For this exercise we took 8 crystals of space group I4/mmm that contain oxygen and calculated their density and lattice parameter a with CHGNet 0.3.0, using the chgnet package. The results are in the table. Unlike the other columns, the mean atomic mass needed no calculation. We worked it out from the formula.

```
crystal        density (g/cm³)  mean atomic mass (u)  a (Å)
V2O5                     2.710                  26.0   5.02
Nb2O5                    3.218                  38.0   5.36
Sc2SeO2                  4.505                  40.2   3.63
MnCd2O4                  6.840                  49.1   5.35
La2MgO4                  5.812                  52.3   4.09
Sr2HfO4                  6.380                  59.7   4.12
Ta2O5                    5.463                  63.1   5.34
Ba2Fe2Se2Br2O            5.516                  80.0   4.48
```

We looked for a trend between the lattice parameter a and the mean atomic mass and did not find one in this table. A close look at Nb2O5 and Ta2O5 was useful. Their lattice parameter a was almost equal, 5.36 Å and 5.34 Å, yet the mean atomic mass was 38.0 u for Nb2O5 and 63.1 u for Ta2O5.

In the series V2O5 5.02 Å, Nb2O5 5.36 Å, Ta2O5 5.34 Å, only one element changed, each time to the next one down the same group. The lattice parameter a did not change in one direction throughout. Of all the crystals, Nb2O5 had the largest lattice parameter a (5.36 Å), while Sc2SeO2 had the smallest (3.63 Å).